Listed below are 12 crystals of space group P4/mmm together with their formation energy, volume per atom and density. All values were obtained from MACE-MPA-0 calculations performed in MACE 0.3.16.

| crystal | formation energy (eV/atom) | volume per atom (Å³) | density (g/cm³) |
|---|---|---|---|
| Ti2CN | −1.366 | 9.84 | 5.135 |
| TiAl2BiO6 | −2.270 | 10.43 | 6.479 |
| MnFe | 0.043 | 10.77 | 8.544 |
| CrAlNi6 | −0.229 | 11.18 | 8.005 |
| Mn6PtRuC2 | −0.127 | 11.42 | 9.452 |
| Sr2NbAlO6 | −3.055 | 12.52 | 5.186 |
| InNi6Sn | −0.119 | 12.98 | 9.365 |
| NiPd | 0.033 | 13.25 | 10.349 |
| NaHf2AlO6 | −2.546 | 13.54 | 6.168 |
| Ca2CuBiO4 | −1.706 | 14.71 | 5.878 |
| FePd3 | −0.102 | 14.80 | 10.518 |
| K3Ta2NbSe9 | −0.787 | 26.92 | 5.275 |

The density and the formation energy broadly increase together: where the density is higher, the formation energy is usually higher. One case that departs from this is TiAl2BiO6, whose density of 6.479 g/cm³ exceeds the 5.275 g/cm³ of K3Ta2NbSe9, while its formation energy of −2.270 eV/atom is lower than the −0.787 eV/atom of K3Ta2NbSe9. A second departure from the tendency appears in the comparison of NaHf2AlO6 with Ti2CN. Here NaHf2AlO6 has the higher density (6.168 g/cm³ versus 5.135 g/cm³), whereas its formation energy, −2.546 eV/atom, is lower than the −1.366 eV/atom computed for Ti2CN. The 4 crystals that contain oxygen have a mean density of 5.928 g/cm³, compared with 8.330 g/cm³ for the others.